For 11 crystals that contain sulfur, the band gap and effective electron mass were calculated with RPBE, using SIESTA 5.4.2, and are collected in the table. Before these calculations, the structures were relaxed with PBE. Values of mean atomic mass are taken from the formula and were not calculated.

```json
[
  {"crystal": "Li4ZrS3O (Cmc2_1)", "band gap (eV)": 2.635, "mean atomic mass (u)": 26, "electron mass (mₑ)": 1.9},
  {"crystal": "Li4TiS3O (Cmc2_1)", "band gap (eV)": 1.811, "mean atomic mass (u)": 21, "electron mass (mₑ)": 2.9},
  {"crystal": "Cd5Se4S (R3m)", "band gap (eV)": 0.808, "mean atomic mass (u)": 91, "electron mass (mₑ)": 0.1},
  {"crystal": "NaLi2Ga3Se3S3 (P31m)", "band gap (eV)": 1.055, "mean atomic mass (u)": 48, "electron mass (mₑ)": 0.4},
  {"crystal": "Cd2HgSeS2 (P3m1)", "band gap (eV)": 0.455, "mean atomic mass (u)": 95, "electron mass (mₑ)": 0.1},
  {"crystal": "MnHgS2 (Cm)", "band gap (eV)": 0.912, "mean atomic mass (u)": 80, "electron mass (mₑ)": 0.2},
  {"crystal": "AlGaS3 (C2/m)", "band gap (eV)": 1.373, "mean atomic mass (u)": 39, "electron mass (mₑ)": 0.2},
  {"crystal": "Mg2ZnCdS4 (P3m1)", "band gap (eV)": 2.219, "mean atomic mass (u)": 44, "electron mass (mₑ)": 0.2},
  {"crystal": "Na2In2S3 (C2/m)", "band gap (eV)": 1.543, "mean atomic mass (u)": 53, "electron mass (mₑ)": 0.3},
  {"crystal": "Zr2HfGeS8 (Pmm2)", "band gap (eV)": 0.304, "mean atomic mass (u)": 58, "electron mass (mₑ)": 0.4},
  {"crystal": "Li4SnS3O (Cmc2_1)", "band gap (eV)": 1.796, "mean atomic mass (u)": 29, "electron mass (mₑ)": 0.5}
]
```

- In general, the mean atomic mass is lower where the effective electron mass is larger.
- An exception is seen for Zr2HfGeS8 and AlGaS3: Zr2HfGeS8 has the larger effective electron mass of the two (0.4 mₑ against 0.2 mₑ), yet its mean atomic mass is higher (58 u against 39 u).
- Against the tendency as well, a mean atomic mass of 53 u is computed for Na2In2S3, which is higher than the 44 u of Mg2ZnCdS4, although the effective electron mass of Na2In2S3 (0.3 mₑ) is larger than that of Mg2ZnCdS4 (0.2 mₑ).
- The mean effective electron mass is 1.8 mₑ for the 3 crystals that contain oxygen and 0.2 mₑ for all others.

The band gaps from RPBE are usually smaller than the measured values.